## Calculated density of states near the Fermi level and work function of films with (010) faces

This table gives calculated values, not measured ones: the density of states near the Fermi level and work function of 9 films with (010) faces, obtained with PBEsol in VASP 6.6.1.

| crystal | crystal structure | film | DOS within 0.2 eV of the Fermi level (states/eV per atom) | work function (eV) |
|---|---|---|---|---|
| CoNiCu(010) | Imm2 | 5.3 Å | 1.28 | 4.93 |
| ZrTiSi4(010) | Amm2 | 5.4 Å | 0.80 | 4.44 |
| RhIr3(010) | C2/m | 8.1 Å | 1.29 | 4.97 |
| NiPtSiGe(010) | Pmc2_1 | 11.8 Å | 0.49 | 4.78 |
| Co2CuAgSi4(010) | – | 11 Å, Ag at the surface | 0.45 | 3.72 |
| TiSiGe(010) | Fdd2 | 8.6 Å | 0.89 | 3.97 |
| CoCu3Ag(010) | Imm2 | 7.2 Å | 0.91 | 4.55 |
| Pd2Ir(010) | Cmmm | 11.6 Å | 1.58 | 5.45 |
| NbMo(010) | Cmmm | 13.6 Å | 0.78 | 4.61 |

In general, the density of states near the Fermi level rises with the work function, although not in every case. NiPtSiGe(010) departs from this tendency: its work function is larger than that of TiSiGe(010) (4.78 eV against 3.97 eV), yet its density of states near the Fermi level is lower (0.49 states/eV per atom against 0.89 states/eV per atom). The 4 crystals that contain silicon have a mean work function of 4.23 eV, the others a mean of 4.90 eV. Pd2Ir(010) has the largest work function in the table, at 5.45 eV, and Co2CuAgSi4(010) the smallest, at 3.72 eV.